We calculated the Fermi velocity, transverse speed of sound and shear modulus of 12 crystals of two elements with PBEsol, using Quantum ESPRESSO 7.5, and the results are collected in the following table. The values of the mean atomic mass derive from the formula of each crystal, not from the calculations.

```
crystal,mean Fermi velocity (×10⁵ m/s),transverse speed of sound (km/s),mean atomic mass (u),shear modulus (GPa)
MnFe3 (Pmm2),3.1,4.65,55.62,201.41
ScZn2 (I4/mmm),4.4,2.82,58.57,47.68
NbS (WC type),5.9,3.98,62.48,108.54
SnN (rock salt),8.1,2.48,66.36,47.91
TiTc (CsCl type),6.1,3.16,72.43,83.88
HfN (WC type),3.5,3.31,96.25,149.97
Cu2Pt (Immm),6.4,2.11,107.39,62.53
HfMn (CsCl type),3.6,2.31,116.71,67.05
ScBi (rock salt),6.5,2.05,126.97,33.86
TaMo (P4/nmm),7.1,2.70,138.45,102.85
RhPb (R-3m),6.4,1.61,155.06,35.08
NiAu3 (Cu3Au type),4.7,1.35,162.40,31.94
```

For most of the crystals, a higher transverse speed of sound goes together with a higher shear modulus. An exception is ScZn2: its transverse speed of sound (2.82 km/s) is higher than that of HfMn (2.31 km/s), yet its shear modulus (47.68 GPa) is lower than that of HfMn (67.05 GPa). The shear modulus is highest for MnFe3 (201.41 GPa) and lowest for NiAu3 (31.94 GPa).